Below are 7 crystals of space group R-3m that contain silver. The density and volume per atom in the table come from EAM calculations run in LAMMPS. The mean atomic mass follows from the formula alone and was not computed.

```
crystal    mean atomic mass (u)  density (g/cm³)  volume per atom (Å³)
Al4Ag                     43.16            4.309                 16.63
Al5Ag2                    50.09            4.988                 16.68
Al2Cu3Ag3                 71.03            7.672                 15.37
CoAg                      83.40            9.687                 14.30
ZrAg                      99.55            8.102                 20.40
Cu2AgPt                  107.51           12.880                 13.86
NiAgPt2                  139.18           16.370                 14.12
```

The volume per atom and the density tend to move in opposite directions in this table. An exception to this is ZrAg compared with Al4Ag. Its volume per atom is larger (20.40 Å³ against 16.63 Å³), and still its density (8.102 g/cm³) is higher than that of Al4Ag (4.309 g/cm³). Comparing ZrAg with Al4Ag, the volume per atom favours Al4Ag, yet ZrAg is denser. Its atoms weigh 99.55 u on average, against 43.16 u in Al4Ag, and since density is mass per atom over volume per atom, this accounts for the result. Of all entries, ZrAg has the largest volume per atom (20.40 Å³), while the volume per atom of Cu2AgPt is smallest (13.86 Å³).